## Computed mean nearest-neighbour distance and surface energy for films that contain oxygen

Each of the 10 films that contain oxygen in the table was calculated with SevenNet-l3i5 using SevenNet, and the columns give their mean nearest-neighbour distance and surface energy.

| crystal | crystal structure | film | mean nearest-neighbour distance (Å) | surface energy (J/m²) |
|---|---|---|---|---|
| KCaCO3F(11-20) | P-6m2 | 5.2 Å | 1.80 | 0.418 |
| TaNbO5(100) | Pmn2_1 | 3.9 Å | 1.86 | 0.548 |
| LiInO2(001) | I4_1/amd | 7.0 Å | 2.19 | 0.748 |
| SnO2(100) | I4/m | 5.4 Å | 2.05 | 0.788 |
| ZrHfO4(010) | Pmmn | 3.6 Å | 2.01 | 0.813 |
| ZnO(110) | zinc blende | 8.2 Å | 1.95 | 0.890 |
| TeO3(100) | Pnma | 5.3 Å | 1.88 | 1.008 |
| ScZnAlO4(11-20) | R3m | 6.4 Å | 1.90 | 1.067 |
| TiO2(001) | P4_2/mnm | 4.4 Å | 1.88 | 1.821 |
| SiGeO4(100) | Pmn2_1 | 6.9 Å | 1.78 | 2.113 |

No clear trend links the surface energy to the mean nearest-neighbour distance among the entries listed. Of the crystals listed, SiGeO4(100) has the highest surface energy, 2.113 J/m², and KCaCO3F(11-20) the lowest, 0.418 J/m².